**Elemental crystals: calculated minimum optical phonon frequency and maximum zone-centre phonon frequency without LO shift**

This table collects calculated minimum optical phonon frequency and maximum zone-centre phonon frequency without LO shift for 10 elemental crystals, obtained with rev-vdW-DF2 in CP2K 2026.2.

```
crystal  structure  min. optical phonon at Γ (cm⁻¹)  max. phonon at Γ, no LO shift (cm⁻¹)
Re             hcp                             85.8                                   113
In             hcp                             47.5                                   120
Te          P3_221                             78.8                                   122
Zr          P6/mmm                             59.0                                   144
Nb          P6/mmm                           -171.6                                   191
Os             hcp                            164.9                                   222
Ru             hcp                            193.6                                   261
Al             hcp                            124.1                                   278
Si        I4_1/amd                            142.6                                   316
C             Fmmm                            842.4                                  1562
```

Of all entries, C has the highest maximum zone-centre phonon frequency without LO shift, 1562 cm⁻¹, and Re the lowest, 113 cm⁻¹. Crystals with a higher minimum optical phonon frequency mostly have a higher maximum zone-centre phonon frequency without LO shift as well, though not without exception. The tendency does not hold for Re and Nb. With 85.8 cm⁻¹ against -171.6 cm⁻¹, Re leads in minimum optical phonon frequency, while its maximum zone-centre phonon frequency without LO shift of 113 cm⁻¹ is lower than the 191 cm⁻¹ of Nb. Entries with a negative sign represent imaginary phonon frequencies. Their presence means the structure, in this form, is not dynamically stable.